Calculations with PBEsol+D3(BJ) in GPAW 26.7.0 give the density, band gap and mean nearest-neighbour distance for the 7 crystals of space group Pmm2 in the table below. The mean atomic mass is fixed by the composition, so it is given here without any calculation.

| crystal | density (g/cm³) | band gap (eV) | mean atomic mass (u) | mean nearest-neighbour distance (Å) |
|---|---|---|---|---|
| SrPbAsBr | 4.637 | 0.25 | 112 | 2.8367 |
| MgCdSeS | 4.199 | 1.67 | 62 | 2.4776 |
| GaInSbAs | 5.767 | 0.00 | 95 | 2.5546 |
| Ga2In2SbAs2P | 5.496 | 0.00 | 84 | 2.4829 |
| Zn2Cd4Te5Se | 6.051 | 0.76 | 108 | 2.6478 |
| BaCaIN | 4.201 | 0.00 | 80 | 2.5524 |
| ZnCdSeS | 5.283 | 0.98 | 72 | 2.3932 |

The mean nearest-neighbour distance ranges from 2.3932 Å for ZnCdSeS up to 2.8367 Å for SrPbAsBr. As a rule of thumb, a larger mean nearest-neighbour distance goes with a higher mean atomic mass in this table, with some exceptions. One exception: MgCdSeS has a larger mean nearest-neighbour distance than ZnCdSeS (2.4776 Å against 2.3932 Å), while its mean atomic mass is lower (62 u against 72 u).

Band gaps calculated with PBEsol+D3(BJ) are usually smaller than measured ones.